For 16 crystals of space group P3m1 I computed the elastic constant C44, maximum zone-centre phonon frequency without LO shift and elastic constant C12 with PET-MAD-S 1.6. The calculations were carried out in UPET 0.3.1, and the table summarizes the results.

```
crystal        C44 (GPa)  max. phonon at Γ, no LO shift (cm⁻¹)  C12 (GPa)
CsTiTlCl6            3.5                                 321.7         11
InCuTe2             11.8                                 194.9         36
CdHgSeS             12.2                                 242.9         45
Ge2SnPb3            16.4                                 203.4         31
InAgAuSn            23.9                                 169.5         69
AlGa3Bi2As2         25.9                                 311.9         36
HfSi2C3             29.5                                 896.6         93
AlCuAg              32.8                                 297.6         81
SiGe7               33.5                                 388.7         42
YGaN2               35.5                                 663.6         90
MgZrN2              35.9                                 661.1        111
Al2In4PN5           51.8                                 783.1         96
Y3ScGa4In4N12       76.1                                 632.0        190
HfTa2SiC4           87.1                                 798.2        118
Nb5MoB3C3          130.5                                 652.4        206
ZrHf3Nb2N6         168.5                                 536.1        134
```

I observe a general tendency for the maximum zone-centre phonon frequency without LO shift to be higher in crystals whose elastic constant C44 is higher, with some exceptions. I find a departure from this tendency in ZrHf3Nb2N6 and HfSi2C3. The elastic constant C44 is 168.5 GPa for ZrHf3Nb2N6 and 29.5 GPa for HfSi2C3, so it is higher for ZrHf3Nb2N6, yet the maximum zone-centre phonon frequency without LO shift of ZrHf3Nb2N6, 536.1 cm⁻¹, is lower than the 896.6 cm⁻¹ of HfSi2C3. Of the crystals in the table, HfSi2C3 has the highest maximum zone-centre phonon frequency without LO shift, 896.6 cm⁻¹, and InAgAuSn has the lowest, 169.5 cm⁻¹. Averaged over the 3 crystals that contain carbon, the maximum zone-centre phonon frequency without LO shift is 782.4 cm⁻¹. For the other crystals the mean is 415.9 cm⁻¹.